## Formation energy, density and mean nearest-neighbour distance for crystals that contain platinum

The data set covers 13 crystals that contain platinum. Their formation energy, density and mean nearest-neighbour distance are computed values, from LDA calculations run in SIESTA. The mean atomic mass is not a calculated result. It follows directly from the chemical formula.

```json
[
  {"crystal": "Ni2PtRuSi4", "structure": "Pm", "formation energy (eV/atom)": -0.64, "density (g/cm³)": 8.5, "mean atomic mass (u)": 65.7, "mean nearest-neighbour distance (Å)": 2.32},
  {"crystal": "PdPtS4", "structure": "P2/m", "formation energy (eV/atom)": -0.57, "density (g/cm³)": 7.4, "mean atomic mass (u)": 71.6, "mean nearest-neighbour distance (Å)": 2.37},
  {"crystal": "Mg2GaPt", "structure": "F-43m", "formation energy (eV/atom)": -0.51, "density (g/cm³)": 8.3, "mean atomic mass (u)": 78.4, "mean nearest-neighbour distance (Å)": 2.73},
  {"crystal": "NiPt2RuSi4", "structure": "Pm", "formation energy (eV/atom)": -0.70, "density (g/cm³)": 10.1, "mean atomic mass (u)": 82.8, "mean nearest-neighbour distance (Å)": 2.36},
  {"crystal": "CoPt3Si3Ge", "structure": "Pm", "formation energy (eV/atom)": -0.64, "density (g/cm³)": 11.7, "mean atomic mass (u)": 100.1, "mean nearest-neighbour distance (Å)": 2.35},
  {"crystal": "NbPtSe4", "structure": "P2_1/m", "formation energy (eV/atom)": -0.58, "density (g/cm³)": 8.1, "mean atomic mass (u)": 100.6, "mean nearest-neighbour distance (Å)": 2.53},
  {"crystal": "Pt3IrSi4", "structure": "Pm", "formation energy (eV/atom)": -0.75, "density (g/cm³)": 12.8, "mean atomic mass (u)": 111.2, "mean nearest-neighbour distance (Å)": 2.40},
  {"crystal": "PtSi", "structure": "Pnma", "formation energy (eV/atom)": -0.71, "density (g/cm³)": 12.6, "mean atomic mass (u)": 111.6, "mean nearest-neighbour distance (Å)": 2.42},
  {"crystal": "Ti4PdPt3Sn4", "structure": "P-43m", "formation energy (eV/atom)": -0.77, "density (g/cm³)": 9.9, "mean atomic mass (u)": 113.2, "mean nearest-neighbour distance (Å)": 2.63},
  {"crystal": "PtWSe4", "structure": "Pmn2_1", "formation energy (eV/atom)": -0.22, "density (g/cm³)": 9.5, "mean atomic mass (u)": 115.8, "mean nearest-neighbour distance (Å)": 2.51},
  {"crystal": "LiPt2Sn", "structure": "Heusler", "formation energy (eV/atom)": -0.55, "density (g/cm³)": 14.0, "mean atomic mass (u)": 129.0, "mean nearest-neighbour distance (Å)": 2.71},
  {"crystal": "PtSn3Te8", "structure": "C2/m", "formation energy (eV/atom)": -0.19, "density (g/cm³)": 7.6, "mean atomic mass (u)": 131.0, "mean nearest-neighbour distance (Å)": 2.89},
  {"crystal": "YPtSb", "structure": "half-Heusler", "formation energy (eV/atom)": -1.24, "density (g/cm³)": 9.8, "mean atomic mass (u)": 135.2, "mean nearest-neighbour distance (Å)": 2.81}
]
```

Across the set, mean nearest-neighbour distance ranges from 2.32 Å for Ni2PtRuSi4 to 2.89 Å for PtSn3Te8. Crystals with a higher mean atomic mass generally also have a larger mean nearest-neighbour distance, although the pattern is not without exceptions. One counter-example is PtSi, whose mean atomic mass of 111.6 u is higher than the 78.4 u of Mg2GaPt. Even so, its mean nearest-neighbour distance is smaller, at 2.42 Å compared with 2.73 Å. Volumes from LDA tend to be slightly too small, which makes the densities slightly too high.